Calculations with PBEsol in VASP 6.6.1 were carried out for 13 point defects in crystals that contain scandium, and the resulting maximum shift of a host atom, defect formation energy and outward shift of the neighbours are tabulated below.

```
crystal	crystal structure	defect	max. shift of a host atom (Å)	defect formation energy (eV)	mean outward shift of neighbours (Å)
ScAlInN3	P3m1	N vacancy (next to 3 Al and 3 In), cell of 23 atoms	0.144	2.627	0.034
ScPd3	Cu3Au type	Pd-on-Sc antisite, cell of 32 atoms	0.022	0.265	-0.022
ScTaInC	P6_3mc	Sc vacancy, +0.8% biaxial strain in the (0001) plane, cell of 31 atoms	0.091	4.739	0.088
YScAl2N4	P2/m	Al-on-Y antisite, cell of 32 atoms	0.161	0.752	-0.150
ScBC	P6_3/mmc	B vacancy, cell of 23 atoms	0.083	2.465	0.066
ScGaN2	Imma	N vacancy (next to 3 Ga and 3 Sc), cell of 31 atoms	0.292	2.458	-0.006
Y2Sc5N7	R-3m	Sc vacancy (site 3 of 3), cell of 41 atoms	0.169	9.786	0.167
ScInSi2O7	C2	O vacancy (site 2 of 4), cell of 32 atoms	0.866	4.888	0.202
Sc3Al2N5	R-3m	Sc vacancy (site 1 of 2), cell of 39 atoms	0.103	9.405	0.093
ScAlGa2O6	R3	Ga vacancy (site 2 of 2), cell of 39 atoms	0.230	8.687	0.188
YScFe4	F-43m	Y vacancy, cell of 23 atoms	0.355	3.088	-0.076
ScAl3In2N6	P3m1	Al vacancy (site 1 of 3), cell of 35 atoms	0.417	8.896	0.315
YSc2In2N5	Cm	N vacancy (next to 1 In, 3 Sc and 2 Y), cell of 29 atoms	0.181	3.334	0.058
```

At one end of the range lies the Sc vacancy in Y2Sc5N7, whose defect formation energy of 9.786 eV is the highest in the table. At the other end lies the Pd-on-Sc antisite in ScPd3, with 0.265 eV. A tendency can be seen in the table: where the defect formation energy is higher, the outward shift of the neighbours is usually larger too. If the Sc vacancy in Sc3Al2N5 is compared with the O vacancy in ScInSi2O7, the tendency is seen to be reversed. The defect formation energy of the Sc vacancy in Sc3Al2N5 (9.405 eV) is higher than that of the O vacancy in ScInSi2O7 (4.888 eV), whereas its outward shift of the neighbours (0.093 Å) is smaller than that of the O vacancy in ScInSi2O7 (0.202 Å).

All defects are taken as neutral. Their energies refer to atoms exchanged with the pure elements.